This table holds the maximum shift of a host atom, density of states near the Fermi level, outward shift of the neighbours and defect formation energy that I calculated for 20 selenium vacancies in crystals that contain selenium. The calculations were done with PBE+D3(BJ) in VASP.

| crystal | crystal structure | defect | max. shift of a host atom (Å) | DOS within 0.4 eV of the Fermi level (states/eV per atom) | mean outward shift of neighbours (Å) | defect formation energy (eV) |
|---|---|---|---|---|---|---|
| Ta2W2Se3S5 | Cm | Se vacancy (site 3 of 3), cell of 23 atoms | 0.199 | 0.39 | -0.144 | 2.8 |
| NbW3Se8 | Pmm2 | Se vacancy (site 1 of 4), cell of 23 atoms | 0.094 | 0.31 | -0.065 | 3.4 |
| ReWMo2Se8 | Pmm2 | Se vacancy (next to 1 Mo and 2 W), cell of 23 atoms | 0.092 | 0.30 | -0.064 | 3.1 |
| NbWSe2S2 | P3m1 | Se vacancy (next to 3 W), cell of 23 atoms | 0.067 | 0.44 | -0.055 | 3.4 |
| NbW3Se4S4 | P3m1 | Se vacancy (site 3 of 4), cell of 35 atoms | 0.050 | 0.22 | -0.046 | 3.2 |
| NbMoSe4 | P-6m2 | Se vacancy (next to 3 Mo), cell of 23 atoms | 0.042 | 0.50 | -0.031 | 3.4 |
| Pt4Te2Se3S3 | Pm | Se vacancy (site 2 of 3), cell of 23 atoms | 0.089 | 0.32 | -0.016 | 1.9 |
| HfTiTe2Se2 | P3m1 | Se vacancy (next to 3 Hf), cell of 23 atoms | 0.054 | 0.49 | -0.009 | 3.9 |
| TiPt2Se6 | P-3m1 | Se vacancy (site 1 of 3), cell of 35 atoms | 0.045 | 0.34 | 0.004 | 2.0 |
| TiMoSe3S | P3m1 | Se vacancy (site 5 of 6), cell of 35 atoms | 0.093 | 0.36 | 0.019 | 3.3 |
| Pt3TeSe5 | Cm | Se vacancy (site 5 of 5), cell of 26 atoms | 0.135 | 0.37 | 0.025 | 2.4 |
| Sn4TeSe3S4 | P3m1 | Se vacancy (site 2 of 3), cell of 35 atoms | 0.576 | 0.17 | 0.041 | 1.3 |
| WMo3Te5Se3 | Pm | Se vacancy (next to 2 Mo and 1 W), cell of 23 atoms | 0.120 | 0.37 | 0.091 | 2.6 |
| TaSeS | P3m1 | Se vacancy (site 4 of 4), cell of 35 atoms | 0.626 | 0.58 | 0.204 | 2.5 |
| NbSe2 | P6_3/mmc | Se vacancy (site 2 of 2), cell of 35 atoms | 0.522 | 0.56 | 0.250 | 1.5 |
| TiPtSe4 | P-3m1 | Se vacancy (next to 3 Ti), cell of 23 atoms | 0.286 | 0.45 | 0.268 | 2.9 |
| NbVSe4 | P-6m2 | Se vacancy (next to 3 V), cell of 23 atoms | 0.710 | 0.63 | 0.273 | 2.1 |
| TiSnSe4 | P-3m1 | Se vacancy (next to 3 Ti), cell of 23 atoms | 0.297 | 0.39 | 0.283 | 2.6 |
| ZrTiSe4 | P2/m | Se vacancy (next to 2 Ti and 1 Zr), +2.4% biaxial strain in the (100) plane, cell of 23 atoms | 0.397 | 0.37 | 0.381 | 2.1 |
| TaSnSe4 | P-3m1 | Se vacancy (next to 3 Ta), cell of 23 atoms | 0.461 | 0.28 | 0.414 | 2.6 |

On the whole, a larger maximum shift of a host atom goes with a larger outward shift of the neighbours in this table. The Se vacancy in Ta2W2Se3S5 and the Se vacancy in TiPt2Se6 are an exception. The Se vacancy in Ta2W2Se3S5 has the larger maximum shift of a host atom (0.199 Å against 0.045 Å). Yet its outward shift of the neighbours is smaller, at -0.144 Å against 0.004 Å.